# A table of crystals that contain antimony with their mean nearest-neighbour distance and density

This table holds calculated mean nearest-neighbour distance and density for 7 crystals that contain antimony. The method was r2SCAN, run in the unnamed code. One column is different: the mean atomic mass is taken from the formula, not from the calculations.

```
crystal             mean atomic mass (u)  mean nearest-neighbour distance (Å)  density (g/cm³)
AlGa5SbP5 (P3m1)                      54                                2.387            4.174
Al2GaTlSb4 (P-4m2)                   102                                2.701            5.441
ScIrSb (P-62m)                       120                                2.736           10.479
GeBiSbTe4 (I-4m2)                    131                                3.032            6.648
AlGaSbN (P222_1)                      58                                2.139            5.270
Al3In3SbAs2P3 (Pm)                    66                                2.484            4.356
B2SbP (P-4m2)                         44                                2.075            4.945
```

Compare the mean atomic mass with the mean nearest-neighbour distance. In most cases the crystal whose mean atomic mass is higher also has the larger mean nearest-neighbour distance. AlGaSbN and AlGa5SbP5 break the pattern. With 58 u against 54 u, AlGaSbN has the higher mean atomic mass. Its mean nearest-neighbour distance of 2.139 Å is smaller than the 2.387 Å of AlGa5SbP5. GeBiSbTe4 has the largest mean nearest-neighbour distance in the table, at 3.032 Å. B2SbP has the smallest mean nearest-neighbour distance, at 2.075 Å.